This table holds Poisson's ratio and lattice parameter a for 11 crystals of space group P-4m2 that contain sulfur. The values come from PBEsol calculations run in VASP 6.6.1.

```
crystal,Poisson's ratio,a (Å)
Mg2SeS,0.36,4.10
Cd4TeS3,0.37,4.26
BeHgS2,0.32,3.69
Hg4TeS3,0.39,4.29
Hg2TeS,0.39,4.40
MgHgS2,0.37,4.11
CuInS2,0.35,3.91
Hf2SiGeS2,0.22,3.54
Hg4Se3S,0.38,4.30
MgCdS2,0.36,4.07
Al3CuP2S2,0.31,3.80
```

In most pairs, the crystal with the larger lattice parameter a also has the higher Poisson's ratio. An exception appears with Hg4Se3S (lattice parameter a 4.30 Å, Poisson's ratio 0.38) and Hg4TeS3 (lattice parameter a 4.29 Å, Poisson's ratio 0.39): the crystal with the larger lattice parameter a, Hg4Se3S, has the lower Poisson's ratio. A mean Poisson's ratio of 0.38 holds for the 3 crystals that contain tellurium, compared with 0.33 for the others.